Crystals of space group P3m1: mean nearest-neighbour distance, density and formation energy

For 9 crystals of space group P3m1, the mean nearest-neighbour distance, density and formation energy below were calculated with PBEsol in VASP 6.6.1.

```
crystal      mean nearest-neighbour distance (Å)  density (g/cm³)  formation energy (eV/atom)
TaRuN2                                    1.9700            10.52                       -0.38
In2NiSn                                   2.7369             7.85                        0.02
MgZn2Hg3Te6                               2.7317             6.54                       -0.31
Si2Pb                                     2.4665             5.62                        0.36
Zn3Cd3Se5S                                2.4889             5.39                       -0.59
MgCdSnS3                                  2.6936             4.77                       -0.79
Al4SbAs3                                  2.4875             3.86                       -0.32
ScAl5N6                                   1.9083             3.30                       -1.48
Ca2Zn2SeS3                                2.4260             3.16                       -1.22
```

Si2Pb has the highest formation energy in the table (0.36 eV/atom), and ScAl5N6 has the lowest (-1.48 eV/atom). The formation energy tends to be higher where the density is higher. Compare TaRuN2 and Si2Pb: the density is 10.52 g/cm³ against 5.62 g/cm³, the formation energy -0.38 eV/atom against 0.36 eV/atom, so TaRuN2 combines a higher density with a formation energy that is lower. Averaged over the 3 crystals that contain sulfur, the formation energy is -0.87 eV/atom. The remaining crystals average -0.35 eV/atom.